**Table of band gap, ionisation energy and electron affinity for single layers that contain tellurium**

Listed below are 6 single layers that contain tellurium with their band gap, ionisation energy and electron affinity. These are calculated values, obtained with PBEsol in GPAW 26.7.0. The structures were not relaxed in these calculations but had been relaxed with PBE+D3(BJ) before.

| crystal | band gap (eV) | ionisation energy (eV) | electron affinity (eV) |
|---|---|---|---|
| In2Te5 | 1.0 | 5.00 | 3.96 |
| BiSbTe3 | 0.8 | 5.11 | 4.33 |
| InTe | 1.6 | 5.50 | 3.95 |
| BiSbTeSe2 | 0.9 | 5.61 | 4.76 |
| Bi2TeSe2 | 1.1 | 5.73 | 4.60 |
| CdMoTeO6 | 3.0 | 7.97 | 4.93 |

The highest ionisation energy belongs to CdMoTeO6 (7.97 eV), and the lowest ionisation energy to In2Te5 (5.00 eV). There is a general tendency for the electron affinity to be larger where the ionisation energy is higher. An exception can be seen in InTe, whose ionisation energy (5.50 eV) is higher than that of In2Te5 (5.00 eV), while its electron affinity (3.95 eV) is smaller than that of In2Te5 (3.96 eV).